Using VASP at the PBEsol level, we calculated the maximum zone-centre phonon frequency without LO shift, mean nearest-neighbour distance and density of 11 crystals that contain sulfur. The results are tabulated below.

| crystal | max. phonon at Γ, no LO shift (cm⁻¹) | mean nearest-neighbour distance (Å) | density (g/cm³) |
|---|---|---|---|
| Hg3SeS2 (I-4m2) | 257 | 2.57 | 7.734 |
| GeSnTeS (R3m) | 194 | 2.79 | 5.817 |
| GeSnS2 (R-3m) | 231 | 2.74 | 4.982 |
| MgS2 (Pa-3) | 490 | 2.25 | 2.635 |
| Cd4SeS3 (P3m1) | 292 | 2.54 | 5.058 |
| Sr3SO2 (P-3m1) | 392 | 2.67 | 4.567 |
| MgCd2S3 (I-4m2) | 347 | 2.49 | 3.981 |
| Cd2SeS (P4/mmm) | 202 | 2.76 | 6.613 |
| Hg2SeS (Cm) | 258 | 2.58 | 7.807 |
| RbLaS2 (R-3m) | 239 | 3.00 | 4.029 |
| Be2Hg3Se4S (I-4m2) | 496 | 2.43 | 7.014 |

As a rule, though not in every case, the mean nearest-neighbour distance is smaller where the maximum zone-centre phonon frequency without LO shift is higher. Compare Sr3SO2 with Hg3SeS2: the former has the higher maximum zone-centre phonon frequency without LO shift, at 392 cm⁻¹ against 257 cm⁻¹, but its mean nearest-neighbour distance of 2.67 Å is larger than the 2.57 Å of Hg3SeS2. The mean nearest-neighbour distance ranges from 2.25 Å for MgS2 to 3.00 Å for RbLaS2.